**Table of defect formation energy, outward shift of the neighbours and maximum shift of a host atom: point defects in crystals that contain fluorine**

Calculated with PBEsol in the unnamed code, the defect formation energy, outward shift of the neighbours and maximum shift of a host atom of 16 point defects in crystals that contain fluorine are listed here.

| crystal | crystal structure | defect | defect formation energy (eV) | mean outward shift of neighbours (Å) | max. shift of a host atom (Å) |
|---|---|---|---|---|---|
| Ba2CuO2F | R-3m | Ba vacancy, cell of 41 atoms | 6.0 | 0.37 | 0.375 |
| CdPtF6 | R-3 | Cd-on-Pt antisite, cell of 32 atoms | 0.7 | 0.21 | 0.217 |
| K2TiF6 | P-3m1 | F vacancy, cell of 26 atoms | 5.1 | 0.18 | 1.015 |
| Rb4VGaF12 | P-3m1 | F vacancy (1-fold site), cell of 35 atoms | 3.1 | 0.16 | 0.781 |
| CaZnBiF | P4/nmm | Ca-on-Zn antisite, cell of 32 atoms | -0.8 | 0.11 | 0.179 |
| Ba6NO3F2 | C2/m | O vacancy (site 1 of 2), cell of 35 atoms | 6.0 | 0.10 | 0.118 |
| CuSnF6 | P-1 | Cu vacancy, cell of 31 atoms | 4.3 | 0.10 | 0.276 |
| BaInBO3F2 | P-62c | B vacancy, cell of 47 atoms | 10.7 | 0.07 | 0.409 |
| Rb3KH2F2 | I4/mmm | H vacancy, cell of 31 atoms | 1.1 | 0.06 | 0.107 |
| CuGeF6 | P-1 | Cu vacancy, cell of 31 atoms | 4.4 | 0.06 | 0.282 |
| TiCoF6 | Fm-3m | F vacancy, cell of 31 atoms | 4.1 | 0.06 | 0.203 |
| RbBF4 | Cmcm | Rb vacancy, cell of 35 atoms | 7.6 | 0.06 | 0.205 |
| LuSc2F9 | Cmmm | F vacancy (site 3 of 4), cell of 23 atoms | 6.5 | -0.01 | 0.327 |
| Li4Co3OF8 | Cm | F vacancy (site 6 of 8), cell of 47 atoms | 4.2 | -0.01 | 0.215 |
| PH4F | P6_3mc | H vacancy (next to 1 P), cell of 35 atoms | 1.7 | -0.07 | 0.289 |
| Rb2AgPdF6 | I4/mmm | F vacancy, cell of 29 atoms | 2.7 | -0.20 | 0.260 |

Knowing the maximum shift of a host atom of a crystal here says little about its outward shift of the neighbours. The outward shift of the neighbours is largest for the Ba vacancy in Ba2CuO2F and smallest for the F vacancy in Rb2AgPdF6.

Energies are given for neutral defects, with the pure elements as the source and sink of atoms.